**Crystals that contain indium: elastic constant C33, shear modulus and maximum zone-centre phonon frequency without LO shift**

SevenNet-l3i5 calculations performed in SevenNet provide the elastic constant C33, shear modulus and maximum zone-centre phonon frequency without LO shift of the 17 crystals that contain indium collected here.

```
crystal      structure  C33 (GPa)  shear modulus (GPa)  max. phonon at Γ, no LO shift (cm⁻¹)
In3CuAu2         P-3m1      111.6                   12                                189.88
AlGaIn2Se6       P-6m2       66.4                   15                                331.67
In2SbAs           P3m1       66.7                   16                                196.97
Al2GaInSb4         R3m       63.2                   16                                266.64
ScAlGaInSe6         R3       94.9                   17                                256.57
AlInSe3            R32       96.1                   18                                258.57
GaIn4As5           R3m       87.5                   22                                219.10
In3SbP2          I-4m2       77.5                   24                                317.68
In3As2P          I-4m2       78.5                   25                                309.75
In3AsP2          I-4m2       88.5                   29                                322.34
Eu3In2O5F2      I4/mmm      152.3                   34                                649.89
HfTiInCuO6          R3      141.0                   46                                629.07
Zn2AlInO5     P6_3/mmc      267.7                   52                                646.52
In2O3             R-3c      194.3                   58                                569.62
In2CdSiO6          R-3      223.4                   65                                695.24
MgIn2GeO6           R3      206.6                   72                                625.46
YScInN3           P3m1      300.4                   89                                590.82
```

A higher maximum zone-centre phonon frequency without LO shift is, for most entries, accompanied by a higher shear modulus. This does not apply to every pair. AlGaIn2Se6 has a higher maximum zone-centre phonon frequency without LO shift than GaIn4As5 (331.67 cm⁻¹ and 219.10 cm⁻¹) and nevertheless a lower shear modulus (15 GPa and 22 GPa).

Eu3In2O5F2 and YScInN3 form another such case. With 649.89 cm⁻¹, Eu3In2O5F2 has a higher maximum zone-centre phonon frequency without LO shift than YScInN3 with 590.82 cm⁻¹, but its shear modulus is lower, at 34 GPa against 89 GPa. The mean maximum zone-centre phonon frequency without LO shift is 635.97 cm⁻¹ for the 6 crystals that contain oxygen and 296.36 cm⁻¹ for all other crystals in the table. In2CdSiO6 and In3CuAu2 mark the two ends of the maximum zone-centre phonon frequency without LO shift range, at 695.24 cm⁻¹ and 189.88 cm⁻¹ respectively.